For 6 crystals of space group I4mm, the density and lattice parameter a given here were calculated with r2SCAN, using the unnamed code.

```
crystal,density (g/cm³),a (Å)
RbKNb2O6,5.05,5.64
Ti2SnPbO6,6.44,5.40
Zr3HfIn4N8,8.60,4.56
ZrHf3In4N8,10.16,4.55
BaPtSi3,7.02,4.42
ThOsSi3,9.39,4.24
```

The lattice parameter a ranges from 4.24 Å for ThOsSi3 to 5.64 Å for RbKNb2O6. Crystals with a higher density mostly have a smaller lattice parameter a. Not every pair follows the pattern. For Zr3HfIn4N8 and BaPtSi3, the densities are 8.60 g/cm³ and 7.02 g/cm³, so Zr3HfIn4N8 has the higher density, yet the lattice parameters a are 4.56 Å and 4.42 Å, and the lattice parameter a of Zr3HfIn4N8 is the larger one.